# Computed interlayer binding energy, mean nearest-neighbour distance and layer spacing for sheets that contain indium

For 15 sheets that contain indium, the table gives the interlayer binding energy, mean nearest-neighbour distance and layer spacing as obtained from PBE+D3(BJ) calculations carried out with VASP.

```
crystal                               form  binding energy of the two layers (J/m²)  mean nearest-neighbour distance (Å)  layer spacing (Å)
GaInSeS      turned 180°, Se over a hollow                                   0.2901                                2.512             8.0242
GaInTe2            turned 180°, Te over Te                                   0.1833                                2.696             9.3921
InTe                  parallel, Te over In                                   0.3015                                2.825             8.7066
InAuSe2               parallel, Au over Se                                   0.3543                                2.581             6.8339
InSe               turned 180°, Se over Se                                   0.1849                                2.661             9.0884
InSbTe2Se             parallel, Te over Te                                   0.2480                                2.929            10.6010
GaInO2                  parallel, O over O                                   0.2040                                2.043             7.4457
ZnIn2S4                 parallel, S over S                                   0.3306                                2.434            12.9943
YInCl2                parallel, Cl over Cl                                   0.1896                                2.748             9.5426
GaInTeSe        parallel, Se over a hollow                                   0.2971                                2.639             8.3824
In2S3               turned 180°, S over In                                   0.3291                                2.583             8.8849
GaInS2         parallel, S over a deeper S                                   0.2828                                2.446             7.8677
In2SeS                 parallel, Se over S                                   0.1816                                2.598             8.9491
InSbTeSe2          turned 180°, Te over Se                                   0.2542                                2.850            10.3610
ScInTe2S   turned 180°, S over a deeper Te                                   0.3819                                2.756             9.3550
```

For these crystals, the layer spacing and the interlayer binding energy appear to be unrelated. GaInTe2 and ScInTe2S have nearly the same layer spacing (9.3921 Å and 9.3550 Å), but clearly different values of interlayer binding energy, 0.1833 J/m² and 0.3819 J/m². The interlayer binding energy ranges from 0.1816 J/m² for In2SeS to 0.3819 J/m² for ScInTe2S.